Using the unnamed code, the density, band gap and mean nearest-neighbour distance of 14 crystals that contain gallium were calculated with HSE06. The results are tabulated below.

\begin{tabular}{lrrrr}
\hline
crystal & structure & density (g/cm³) & band gap (eV) & mean nearest-neighbour distance (Å) \\
\hline
Ga3In5Sb8 & I-4m2 & 5.61 & 0.3 & 2.7204 \\
Al2GaCd3Sb3Te3 & Cm & 5.23 & 1.3 & 2.7017 \\
Mn2GaAgTe4 & I-42m & 5.20 & 1.2 & 2.6926 \\
Ga2In2Sb3As & Pmm2 & 5.54 & 0.2 & 2.6564 \\
Ga2GeTe & I-42d & 5.27 & 1.0 & 2.5244 \\
Zn2GaAgSe4 & I-42m & 5.38 & 1.8 & 2.4624 \\
Ga2In2AsP3 & Pmm2 & 4.73 & 1.4 & 2.4445 \\
Ga3In2P5 & R3m & 4.39 & 1.6 & 2.4099 \\
ZnGaAsS & R3m & 4.66 & 1.8 & 2.3826 \\
Li2Ga2Se3S & C2 & 3.89 & 3.4 & 2.3760 \\
Y3Sc2GaN6 & C2/m & 5.56 & 1.5 & 2.2508 \\
La2GaAg3O6 & C2/m & 6.38 & 3.2 & 2.1067 \\
GaBiTeO6 & P312 & 7.23 & 3.7 & 1.9794 \\
GaAlN2 & Cmmm & 4.56 & 4.2 & 1.8892 \\
\hline
\end{tabular}

Ga3In5Sb8 shows the largest mean nearest-neighbour distance of the table and GaAlN2 the smallest. In general, the mean nearest-neighbour distance is smaller where the band gap is larger. An exception is seen for Zn2GaAgSe4 and Y3Sc2GaN6: Zn2GaAgSe4 has the larger band gap of the two (1.8 eV against 1.5 eV), yet its mean nearest-neighbour distance is larger (2.4624 Å against 2.2508 Å).